Calculated band gaps for crystals that contain oxygen

Here we turn to 15 crystals that contain oxygen. Their band gaps, as calculated with WC in Quantum ESPRESSO 7.5, are listed in the table that follows. The crystal structures used here had been relaxed beforehand with PBEsol. Only the mean atomic mass stands apart from the calculated values, because it is determined by the formula.

<table>
<tr><th>crystal</th><th>mean atomic mass (u)</th><th>band gap (eV)</th></tr>
<tr><td>RbTcO4 (I4_1/a)</td><td>41</td><td>3.605</td></tr>
<tr><td>LuAlGa2O6 (R3)</td><td>44</td><td>3.276</td></tr>
<tr><td>HfGeO4 (P-42_1m)</td><td>53</td><td>2.496</td></tr>
<tr><td>ZrSnO4 (Cmmm)</td><td>46</td><td>2.109</td></tr>
<tr><td>BaTiO3 (P4mm)</td><td>47</td><td>1.879</td></tr>
<tr><td>HfSnO4 (P-4m2)</td><td>60</td><td>1.843</td></tr>
<tr><td>K4PbO4 (P-1)</td><td>48</td><td>1.827</td></tr>
<tr><td>Ca2ScVO6 (I4/m)</td><td>27</td><td>1.626</td></tr>
<tr><td>MgZnIn4O8 (F-43m)</td><td>48</td><td>1.517</td></tr>
<tr><td>NbBiO4 (Cmmm)</td><td>61</td><td>1.348</td></tr>
<tr><td>Ti2ZnNiO6 (R3)</td><td>32</td><td>1.120</td></tr>
<tr><td>K2AgAuO4 (P-1)</td><td>56</td><td>0.270</td></tr>
<tr><td>BaSrW2O6 (P4/mmm)</td><td>69</td><td>0.000</td></tr>
<tr><td>LiMgMn3ZnO8 (R3m)</td><td>28</td><td>0.000</td></tr>
<tr><td>Fe3O4 (Fd-3m)</td><td>33</td><td>0.000</td></tr>
</table>

Comparing the mean atomic mass with the band gap, we find no clear pattern connecting the two for these crystals.